Calculated change in volume per atom, distance to the site's neighbours and maximum atomic spin moment of point defects in crystals that contain cadmium

Using VASP 6.6.1 with PBE, change in volume per atom, distance to the site's neighbours and maximum atomic spin moment were computed for 7 point defects in crystals that contain cadmium, and these values make up the table below.

| crystal | crystal structure | defect | change in volume (%) | mean distance to neighbours (Å) | max. spin moment of an atom (μB) |
|---|---|---|---|---|---|
| MnCdO2 | R-3m | Al-doped, cell of 28 atoms | -0.83 | 2.00 | 4.4 |
| CdFeO2 | R-3m | 7.14% N | -0.13 | 2.22 | 3.7 |
| CdO | zinc blende | Ag-doped, cell of 32 atoms | -0.11 | 2.26 | 0.3 |
| ZnCdTe2 | R3m | 25% Mn | 0.67 | 2.75 | 4.2 |
| CsCdF3 | R-3m | 25% Au, +3% biaxial strain in the (111) plane | 1.42 | 2.33 | 0.6 |
| MgCdPCl | I2_12_12_1 | Ge-doped, cell of 32 atoms | 2.53 | 2.65 | 0.3 |
| ZnCdO2 | R3m | As-doped, cell of 28 atoms | 4.01 | 2.50 | 0.3 |

Reading down the column, ZnCdTe2 with 25% Mn has the largest distance to the site's neighbours, 2.75 Å, and Al-doped MnCdO2 the smallest, 2.00 Å. As a rule, though not without exceptions, a larger distance to the site's neighbours goes together with a larger change in volume per atom in this table. Compare ZnCdTe2 with 25% Mn with As-doped ZnCdO2. With 2.75 Å against 2.50 Å, ZnCdTe2 with 25% Mn has the larger distance to the site's neighbours, and still its change in volume per atom is smaller: 0.67 % against 4.01 %. If only the 4 crystals that contain oxygen are taken, the mean distance to the site's neighbours is 2.25 Å. Without them it is 2.58 Å.